Calculated defect formation energy, outward shift of the neighbours and maximum shift of a host atom of germanium vacancies in crystals that contain germanium

Calculations with MACE-MPA-0 in MACE gave the defect formation energy, outward shift of the neighbours and maximum shift of a host atom listed here for 11 germanium vacancies in crystals that contain germanium.

```
crystal   crystal structure                                       defect  defect formation energy (eV)  mean outward shift of neighbours (Å)  max. shift of a host atom (Å)
Ge3N4                 Fd-3m   Ge vacancy (4-fold site), cell of 27 atoms                          5.67                                 0.132                          0.132
Si2GeN4                Imma                 Ge vacancy, cell of 55 atoms                          4.06                                 0.115                          0.149
Si3Ge4Sn               P3m1   Ge vacancy (site 4 of 4), cell of 31 atoms                          2.63                                -0.204                          0.493
RuGe                  P2_13                 Ge vacancy, cell of 31 atoms                          2.47                                -0.043                          0.130
Si5Ge7                   Pm   Ge vacancy (site 5 of 7), cell of 23 atoms                          2.16                                -0.337                          0.536
SiGe7                   R3m   Ge vacancy (site 2 of 7), cell of 31 atoms                          1.86                                -0.298                          0.447
Ge9Sn                    Cm   Ge vacancy (site 6 of 9), cell of 29 atoms                          1.72                                -0.346                          0.393
Ge6SnC                 P3m1   Ge vacancy (site 6 of 6), cell of 31 atoms                          1.42                                -0.075                          0.325
Sr2LiGe3               Pnnm   Ge vacancy (4-fold site), cell of 47 atoms                          1.30                                -0.018                          0.319
FeGe                  P2_13                 Ge vacancy, cell of 31 atoms                          1.28                                -0.047                          0.181
Ge7C                  P-43m  Ge vacancy (next to 4 Ge), cell of 31 atoms                          1.16                                -0.395                          0.452
```

At the top of the range in maximum shift of a host atom stood the Ge vacancy in Si5Ge7 with 0.536 Å, and at the bottom the Ge vacancy in RuGe with 0.130 Å. On the whole, the outward shift of the neighbours fell as the maximum shift of a host atom rose, though not in every case. One exception was the Ge vacancy in Si3Ge4Sn: its maximum shift of a host atom was larger than that of the Ge vacancy in Ge9Sn (0.493 Å against 0.393 Å), yet its outward shift of the neighbours was larger (-0.204 Å against -0.346 Å). The defects carried no charge. Their energies assumed atoms were exchanged with the pure elements.